**Calculated density of states near the Fermi level and maximum atomic spin moment of point defects in crystals that contain tin**

The density of states near the Fermi level and maximum atomic spin moment shown below were computed for 14 point defects in crystals that contain tin using PBEsol in VASP 6.6.1.

| crystal | crystal structure | defect | DOS within 0.4 eV of the Fermi level (states/eV per atom) | max. spin moment of an atom (μB) |
|---|---|---|---|---|
| NbSnS2 | P6_3/mmc | Mn-doped, cell of 32 atoms | 0.3 | 4.022 |
| MnAuSn | half-Heusler | 25% Zn | 0.3 | 3.869 |
| Mg2ZnAuSn2 | R3m | Mn-doped, cell of 24 atoms | 0.3 | 3.840 |
| MnNi2Sn | Heusler | 12.5% Mg | 0.6 | 3.508 |
| MnCo2Sn | Heusler | 25% Ga | 0.5 | 3.232 |
| Fe3Sn | Fm-3m | Pb-doped, cell of 32 atoms | 0.9 | 2.566 |
| AuSn | NiAs type | Mo-doped, cell of 32 atoms | 0.4 | 2.332 |
| Au5Sn | R32 | V-doped, cell of 24 atoms | 0.4 | 2.265 |
| CoRu2Sn | Heusler | Co-on-Sn antisite, cell of 32 atoms | 1.4 | 1.746 |
| Mn3Sn | P6_3/mmc | Sb-doped, cell of 24 atoms | 1.0 | 1.663 |
| Co2AuSn | P-6m2 | 25% Pd | 1.1 | 1.236 |
| TiCo2Sn | Heusler | 12.5% Mo | 0.7 | 1.078 |
| VCo2Sn | Heusler | Bi-doped, cell of 32 atoms | 1.1 | 1.051 |
| Mn3SnC | Pm-3m | N-doped, cell of 35 atoms | 0.8 | 1.028 |

Among these crystals, Mn-doped NbSnS2 has the largest maximum atomic spin moment, at 4.022 μB, while N-doped Mn3SnC has the smallest, at 1.028 μB. A higher density of states near the Fermi level generally goes along with a smaller maximum atomic spin moment in this set. Among the departures from this tendency is the Co-on-Sn antisite in CoRu2Sn. Its density of states near the Fermi level of 1.4 states/eV per atom exceeds the 0.8 states/eV per atom of N-doped Mn3SnC, whereas its maximum atomic spin moment (1.746 μB) is larger than the 1.028 μB found for N-doped Mn3SnC. The mean maximum atomic spin moment is 1.669 μB among the 5 crystals that contain cobalt and 2.788 μB among the remaining ones.